# Volume per atom and band gap for a set of crystals of three elements

The table lists the volume per atom and band gap of 16 crystals of three elements, calculated with PBE+D3 in Quantum ESPRESSO 7.5. Of the quantities in the table, the mean atomic mass alone is fixed by the formula and is not a calculated result.

```
crystal      structure  mean atomic mass (u)  volume per atom (Å³)  band gap (eV)
ZnCO3             R-3c                  25.1                   9.6           3.68
Mg3ZnO4         P4/mmm                  25.3                   9.5           2.62
AlCuO2        P6_3/mmc                  30.6                  10.1           1.86
GeSiC2           P-4m2                  31.2                  11.2           1.51
LiSbO2            P3m1                  40.2                  15.2           1.43
AlInP2            P3m1                  50.9                  23.1           1.36
Zn3CdS4          P-43m                  54.6                  20.8           1.80
Al2SbAs          P-4m2                  62.7                  26.2           0.71
Al4Sb3P          P-43m                  63.0                  27.0           0.84
CdSnO2            P4mm                  65.8                  17.4           0.62
Zn5CdSe6          P3m1                  76.1                  23.5           0.90
GaAlSb2          P-4m2                  85.1                  29.5           0.42
GaInSe2            R3m                  85.6                  27.3           0.29
ZnCd2Se3          P3m1                  87.9                  26.5           0.60
BiPSe4            Cmcm                  92.6                  29.6           0.17
CdCuSb    half-Heusler                  99.2                  20.7           0.00
```

Mean atomic mass and band gap are negatively correlated in this set: crystals whose mean atomic mass is higher mostly have a smaller band gap. Zn3CdS4 and LiSbO2 run counter to this tendency. With 54.6 u, Zn3CdS4 has a higher mean atomic mass than LiSbO2 with 40.2 u, but a larger band gap: 1.80 eV compared with 1.43 eV. No crystal in the table exceeds the band gap of ZnCO3 (3.68 eV), and none falls below that of CdCuSb (0.00 eV).